**Calculated density of states near the Fermi level and substitution energy of phosphorus-doped crystals**

For this report, the density of states near the Fermi level and substitution energy of 12 phosphorus-doped crystals were calculated with r2SCAN using VASP 6.6.1, and the results are collected in the following table.

```
crystal,crystal structure,defect,DOS within 0.4 eV of the Fermi level (states/eV per atom),substitution energy (eV)
CuAsS,Pnma,"P-doped, cell of 24 atoms",0.1,0.74
Sc3ZrN4,Pm-3m,"P-doped, cell of 32 atoms",0.2,3.29
Nb4WCN4,P3m1,"P-doped, cell of 40 atoms",0.2,0.86
MgB2,P6/mmm,"P-doped, cell of 72 atoms",0.2,-0.41
HfTaNb4N6,Amm2,"P-doped, cell of 24 atoms",0.3,3.67
Zr6CN5,P2/m,"P-doped, cell of 24 atoms",0.3,3.03
TiS,WC type,"P-doped, cell of 54 atoms",0.3,0.95
Zr3TiN4,P4/mmm,"P-doped, cell of 32 atoms",0.4,3.73
Pd2As,P-62m,"P-doped, cell of 27 atoms",0.5,-0.10
SrCaRu2O6,Amm2,"P-doped, cell of 30 atoms",0.6,5.11
Ti3AlC,Pm-3m,"P-doped, cell of 35 atoms",0.7,1.72
Ti3Sb,Pm-3n,"P-doped, cell of 32 atoms",1.3,-0.69
```

The density of states near the Fermi level does not follow the substitution energy in any obvious pattern across this set of crystals. The defects are taken to be neutral, and their energies are given for atoms exchanged with the pure elements.